Crystals that contain germanium: volume per atom and net spin moment per atom

Take 8 crystals that contain germanium. Their volume per atom and net spin moment per atom, as listed below, were obtained from PBE+U calculations in VASP 6.6.1.

| crystal | structure | volume per atom (Å³) | net moment per atom (μB) |
|---|---|---|---|
| CoGeB2O6 | R-3 | 9.04 | 0.300 |
| LiVGeO4 | Cmcm | 10.77 | 0.000 |
| SrCrGe2O7 | Cmcm | 14.42 | 0.182 |
| Na2CoGe2O6 | Fdd2 | 14.52 | 0.273 |
| Sr2Mn2GeO7 | P-42_1m | 15.51 | 0.667 |
| Eu2Ru5Ge9 | I4/mmm | 17.08 | 0.000 |
| GdIr4Ge12 | Im-3 | 19.28 | 0.411 |
| CaEuZn3Ge6 | Cmcm | 20.51 | 0.000 |

Does the volume per atom follow the net spin moment per atom? In this table, not in any clear way.